### Films that contain copper and their work function and surface energy

Below, 13 films that contain copper are listed together with their work function and surface energy. All values were obtained from calculations with PBEsol in VASP 6.6.1.

| crystal | crystal structure | film | work function (eV) | surface energy (J/m²) |
|---|---|---|---|---|
| Al5NiCu2Ag2(010) | Cm | 6.1 Å | 4.65 | 1.42 |
| NiCuAgSn(100) | Pmn2_1 | 8.7 Å | 4.63 | 1.14 |
| NiCu2Ag(010) | P2_1/m | 7.9 Å | 4.45 | 1.56 |
| Al4CuPt(100) | I422 | 12.2 Å | 4.32 | 1.56 |
| Al6Cu(100) | C2/m | 5.6 Å | 4.31 | 1.11 |
| Al2CuAg(11-20) | P-6m2 | 5.7 Å | 4.26 | 1.11 |
| In4Cu(110) | Ccce | 5.5 Å | 4.21 | 0.54 |
| Al4CuAu(100) | I422 | 9.2 Å | 4.21 | 1.29 |
| In4CuAg(110) | Cmme | 7.0 Å | 4.19 | 0.66 |
| AlCu(11-20) | WC type | 5.5 Å | 4.14 | 1.32 |
| CuAuSn8(100) | C222 | 6.4 Å | 4.12 | 0.53 |
| LaCuSb2(100) | P4/nmm | 4.3 Å | 4.11 | 0.89 |
| In2CuAu(10-10) | P-3m1 | 7.3 Å | 3.99 | 0.82 |

The largest work function in the table is found for Al5NiCu2Ag2(010) (4.65 eV), the smallest for In2CuAu(10-10) (3.99 eV). In most cases, the surface energy is higher where the work function is larger. An exception is formed by Al6Cu(100) and AlCu(11-20): Al6Cu(100) has the larger work function (4.31 eV against 4.14 eV), yet its surface energy is lower (1.11 J/m² against 1.32 J/m²). AlCu(11-20) and CuAuSn8(100) are nearly alike in work function (4.14 eV and 4.12 eV) yet differ clearly in surface energy (1.32 J/m² and 0.53 J/m²).